Crystals that contain gallium: density and band gap

Listed here are 9 crystals that contain gallium with their density and band gap. I obtained every value from SCAN+rVV10 calculations run in VASP 6.6.1.

| crystal | structure | density (g/cm³) | band gap (eV) |
|---|---|---|---|
| GaAgO2 | I-42d | 6.5 | 0.25 |
| AlGaIn4N6 | P3m1 | 6.4 | 0.54 |
| GaAs | zinc blende | 5.3 | 0.75 |
| GaCuS2 | I-42d | 4.5 | 1.21 |
| GaAl3As4 | P-43m | 4.1 | 1.39 |
| Ga3AsP2 | I-4m2 | 4.6 | 1.64 |
| GaN | wurtzite | 6.1 | 2.24 |
| Ga2S3 | Cc | 3.6 | 2.29 |
| LaYGa2O6 | R32 | 6.8 | 4.55 |

In this set, knowing the density of a crystal tells little about its band gap. LaYGa2O6 has the highest density in the table, at 6.8 g/cm³, and Ga2S3 the lowest, at 3.6 g/cm³.